### Shear modulus and mean nearest-neighbour distance for a set of crystals of space group Pmmm

The table below gives calculated values of the shear modulus and mean nearest-neighbour distance for 8 crystals of space group Pmmm. All calculations used PBE as implemented in the unnamed plane-wave code.

| crystal | shear modulus (GPa) | mean nearest-neighbour distance (Å) |
|---|---|---|
| ZrHfSiGeO8 | 100.38 | 1.94 |
| TaAlB4 | 137.50 | 1.96 |
| TiIr2RuO8 | 99.11 | 1.98 |
| TaZnB4 | 124.40 | 1.99 |
| TaGaB4 | 118.84 | 2.01 |
| TaInB4 | 83.82 | 2.02 |
| TiTaSi2 | 73.17 | 2.60 |
| Ti2NbRu4W | 94.29 | 2.66 |

Among the crystals listed, the highest shear modulus is found for TaAlB4, at 137.50 GPa, while TiTaSi2 has the lowest, at 73.17 GPa. With few exceptions, the shear modulus is lower where the mean nearest-neighbour distance is larger. One departure from this trend involves TaZnB4 and ZrHfSiGeO8: although the mean nearest-neighbour distance of TaZnB4 is larger (1.99 Å versus 1.94 Å), its shear modulus, 124.40 GPa, is higher than that of ZrHfSiGeO8, 100.38 GPa. Moving down the group in the series TaAlB4 137.50 GPa, TaGaB4 118.84 GPa, TaInB4 83.82 GPa, the shear modulus falls at every step. The mean nearest-neighbour distance hardly distinguishes ZrHfSiGeO8 (1.94 Å) from TaAlB4 (1.96 Å), but the shear modulus does, at 100.38 GPa and 137.50 GPa.